**Computed volume per atom and band gap across a set of crystals of space group P2_1/c**

Listed here are 14 crystals of space group P2_1/c together with their volume per atom and band gap, which were obtained from PBEsol calculations in the unnamed plane-wave code. Mean atomic masses were obtained from the formulas and are not outputs of the calculations. As is usual for PBEsol, the calculated band gaps tend to be smaller than measured ones.

```
crystal  volume per atom (Å³)  band gap (eV)  mean atomic mass (u)
LiTaO3                  12.03            4.0                  47.2
HfO2                    11.42            4.0                  70.2
SrMgO4                  11.87            2.7                  29.3
LiBeN                    8.36            2.6                  10.0
V2O5                    13.91            1.5                  26.0
LiBiO3                  13.62            0.6                  52.8
ZrS2                    19.87            0.5                  51.8
TaIrO4                  10.14            0.3                  72.9
AuO                     14.51            0.2                 106.5
Ag2Te                   21.82            0.0                 114.4
ZrHfSi2                 16.98            0.0                  81.5
CoPdGe2                 14.16            0.0                  77.7
PdPtTe4                 23.79            0.0                 135.3
Rh2SiGe                 14.25            0.0                  76.6
```

The smallest volume per atom is found for LiBeN (8.36 Å³), the largest volume per atom for PdPtTe4 (23.79 Å³). There is a general tendency for the volume per atom to be smaller where the band gap is larger. This does not hold for ZrS2 compared with CoPdGe2. With a larger band gap, 0.5 eV versus 0.0 eV, ZrS2 nonetheless has a larger volume per atom, 19.87 Å³ versus 14.16 Å³. Likewise, LiTaO3 shows the larger band gap when compared with TaIrO4 (4.0 eV and 0.3 eV, respectively), but its volume per atom is larger (12.03 Å³ against 10.14 Å³). A mean volume per atom of 12.50 Å³ is found for the 7 entries that contain oxygen, while the remaining entries give 17.03 Å³.